The work function and mean nearest-neighbour distance tabulated here were calculated for 10 films that contain gold. The calculations used PBEsol and were run in the unnamed code.

```
crystal             crystal structure                     film  work function (eV)  mean nearest-neighbour distance (Å)
AuSn2(111)                   fluorite                    3.9 Å               4.249                               2.8655
AgAu(101)                      P4/mmm                   11.7 Å               4.895                               2.8538
AuSn4(010)                          –  12 Å, Sn at the surface               4.069                               2.8323
In2AuSb3(010)                    Imm2                   14.0 Å               4.658                               2.7171
Sr3Zn3Au11Pt4(100)                  –  11 Å, Pt at the surface               4.835                               2.7055
AuPt(11-20)                   WC type                    4.2 Å               5.258                               2.6462
Cu2AuSn3(110)                    C2/m                   12.4 Å               4.449                               2.6083
Cu3AuSn4(010)                    C2/m                    8.4 Å               4.567                               2.5837
LiGaAu(110)              half-Heusler                   14.9 Å               3.358                               2.5535
Mg3Au2B10(10-11)                    –  11 Å, Au at the surface               4.695                               1.9233
```

In this table the mean nearest-neighbour distance and the work function vary without any obvious connection to one another. Cu3AuSn4(010) and LiGaAu(110) are practically level in mean nearest-neighbour distance, with 2.5837 Å and 2.5535 Å, yet their work function differs clearly, being 4.567 eV for the former and 3.358 eV for the latter. The largest mean nearest-neighbour distance in the table belongs to AuSn2(111) (2.8655 Å). The smallest mean nearest-neighbour distance belongs to Mg3Au2B10(10-11) (1.9233 Å).